This table collects our PBE results for the work function, band gap and mean nearest-neighbour distance of 16 single layers. We run all calculations in VASP.

```
crystal	work function (eV)	band gap (eV)	mean nearest-neighbour distance (Å)
Hf4Te5S3	4.842	0.000	2.676
ZrTiVS6	5.889	0.000	2.421
MoSnSe2S2	5.759	0.000	2.500
TaNbPdSe6	5.134	0.000	2.547
TiCl2	4.127	0.000	2.482
HfNbMoS6	5.486	0.000	2.465
NbMoS4	6.014	0.000	2.437
Zr2Ti2Te3Se5	5.044	0.000	2.633
TiSnPTe2	4.809	0.000	2.715
TaWS4	5.801	0.000	2.436
HfVSe2S2	5.579	0.000	2.479
CrReO6	6.612	0.000	1.767
GeSnTe4	5.072	0.000	2.878
VWS4	5.848	0.000	2.374
Ga2Te2Se	5.152	0.000	2.754
HfNbSe4	4.994	0.000	2.637
```

As a tendency, the table pairs a larger mean nearest-neighbour distance with a smaller work function. Ga2Te2Se and TiCl2 go against this tendency: Ga2Te2Se has the larger mean nearest-neighbour distance (2.754 Å against 2.482 Å), yet its work function is larger, 5.152 eV against 4.127 eV.